The density and effective electron mass given here for 8 crystals of space group P3m1 are calculated values, obtained with PBE in the unnamed code. The column of mean atomic mass is taken from the formulae and does not depend on the calculations. Volumes calculated with PBE are usually slightly larger than measured ones, and densities are accordingly slightly too low.

```
crystal        mean atomic mass (u)  density (g/cm³)  electron mass (mₑ)
Sr3SiSe                       73.98             3.47                0.20
Mg2Zn2Cd2Se5S                 69.26             4.41                0.13
Zn3Cd3Se2S4                   68.30             4.69                0.12
Al3Ga4InAs8                   67.13             4.59                0.04
Mg2ZnCd3Se2S4                 61.45             4.04                0.15
Mg3Cd3Se2S4                   58.03             3.73                0.18
AlBSbP                        47.63             4.00                0.27
AlBAsN                        31.68             4.18                0.26
```

The effective electron mass ranges from 0.04 mₑ for Al3Ga4InAs8 to 0.27 mₑ for AlBSbP. In most cases, the effective electron mass is smaller where the density is higher. One departure is seen for AlBSbP, whose density of 4.00 g/cm³ is higher than the 3.47 g/cm³ of Sr3SiSe, while its effective electron mass of 0.27 mₑ is larger than the 0.20 mₑ of Sr3SiSe. Although the density is almost equal for Mg2ZnCd3Se2S4 (4.04 g/cm³) and AlBSbP (4.00 g/cm³), the effective electron mass differs markedly, being 0.15 mₑ and 0.27 mₑ respectively.